Computed outward shift of the neighbours, defect formation energy and gap between filled and empty levels for point defects in crystals that contain tin

The table below lists the outward shift of the neighbours, defect formation energy and gap between filled and empty levels of 10 point defects in crystals that contain tin, as calculated with PBE in the unnamed code.

```json
[
  {"crystal": "SnSiO4", "crystal structure": "Cmmm", "defect": "Si vacancy, cell of 23 atoms", "mean outward shift of neighbours (Å)": 0.224, "defect formation energy (eV)": 12.66, "gap between filled and empty levels (eV)": 0.00},
  {"crystal": "Ge5SnN8", "crystal structure": "Pm", "defect": "Sn-on-Ge antisite (site 2 of 5), cell of 28 atoms", "mean outward shift of neighbours (Å)": 0.138, "defect formation energy (eV)": 1.40, "gap between filled and empty levels (eV)": 1.30},
  {"crystal": "GeSnO4", "crystal structure": "Cmmm", "defect": "Sn vacancy, cell of 23 atoms", "mean outward shift of neighbours (Å)": 0.059, "defect formation energy (eV)": 10.34, "gap between filled and empty levels (eV)": 0.00},
  {"crystal": "PtSn2Se3S3", "crystal structure": "–", "defect": "S-on-Sn antisite (next to 3 S and 3 Se), sheet, cell of 27 atoms", "mean outward shift of neighbours (Å)": -0.087, "defect formation energy (eV)": 2.45, "gap between filled and empty levels (eV)": 1.04},
  {"crystal": "Si4SnC5", "crystal structure": "P3m1", "defect": "Si-on-Sn antisite, cell of 40 atoms", "mean outward shift of neighbours (Å)": -0.188, "defect formation energy (eV)": -3.16, "gap between filled and empty levels (eV)": 1.03},
  {"crystal": "SiSnC2", "crystal structure": "P6_3mc", "defect": "Si-on-Sn antisite, cell of 32 atoms", "mean outward shift of neighbours (Å)": -0.193, "defect formation energy (eV)": -2.19, "gap between filled and empty levels (eV)": 1.15},
  {"crystal": "SiGeSnN4", "crystal structure": "Pm", "defect": "Sn vacancy (site 1 of 2), cell of 27 atoms", "mean outward shift of neighbours (Å)": -0.221, "defect formation energy (eV)": 6.47, "gap between filled and empty levels (eV)": 0.00},
  {"crystal": "SnO2", "crystal structure": "P4_2/nmc", "defect": "O vacancy, cell of 23 atoms", "mean outward shift of neighbours (Å)": -0.237, "defect formation energy (eV)": 0.55, "gap between filled and empty levels (eV)": 1.08},
  {"crystal": "Si6GeSn", "crystal structure": "P-42m", "defect": "Ge vacancy, cell of 31 atoms", "mean outward shift of neighbours (Å)": -0.302, "defect formation energy (eV)": 2.59, "gap between filled and empty levels (eV)": 0.00},
  {"crystal": "Si8Ge3Sn", "crystal structure": "Cm", "defect": "Si vacancy (site 5 of 8), cell of 23 atoms", "mean outward shift of neighbours (Å)": -0.582, "defect formation energy (eV)": 1.72, "gap between filled and empty levels (eV)": 0.00}
]
```

A smaller gap between filled and empty levels was usually found in the crystals whose defect formation energy was higher. One exception was the Sn-on-Ge antisite in Ge5SnN8, whose defect formation energy of 1.40 eV was higher than the -3.16 eV of the Si-on-Sn antisite in Si4SnC5, while its gap between filled and empty levels, 1.30 eV, was larger than that of the Si-on-Sn antisite in Si4SnC5, 1.03 eV. A mean gap between filled and empty levels of 0.26 eV was found for the 5 crystals that contain germanium, against 0.86 eV for the rest. Defect energies were computed for neutral defects, with atoms exchanged against the pure elements.